For 10 crystals that contain selenium we now have effective hole mass, density and effective electron mass, calculated at the PBEsol level in VASP 6.6.1. They are all in the table.

| crystal | hole mass (mₑ) | density (g/cm³) | electron mass (mₑ) |
|---|---|---|---|
| NaGaHg2Se3S (Cm) | 0.2 | 5.92 | 0.062 |
| BeAg2SnSe4 (I-4) | 0.2 | 5.74 | 0.064 |
| Zn4Cd4Te7Se (P3m1) | 0.2 | 5.78 | 0.069 |
| AlGaCu2Se4 (I-4) | 0.2 | 5.23 | 0.073 |
| MgCd4Te3Se2 (Imm2) | 0.2 | 5.34 | 0.080 |
| GaInHgSe4 (I-4) | 0.2 | 6.27 | 0.081 |
| Zn6Te3Se2S (Pm) | 0.2 | 5.46 | 0.098 |
| ZnCd3SeS3 (Cm) | 0.3 | 4.97 | 0.111 |
| MgZn3SeS3 (R3m) | 0.4 | 3.94 | 0.163 |
| Y2Se3 (P-3m1) | 0.3 | 5.34 | 0.380 |

Of all crystals in the table, GaInHgSe4 has the highest density (6.27 g/cm³) and MgZn3SeS3 the lowest density (3.94 g/cm³). Effective hole mass and density tend to move in opposite directions here: where the effective hole mass is larger, the density is mostly lower. Y2Se3 and AlGaCu2Se4 don't fit this. The effective hole mass of Y2Se3 is larger (0.3 mₑ vs. 0.2 mₑ), but its density of 5.34 g/cm³ is higher than the 5.23 g/cm³ of AlGaCu2Se4. Among the crystals, 4 contain zinc. Their mean density is 5.04 g/cm³, against 5.64 g/cm³ for the remaining ones.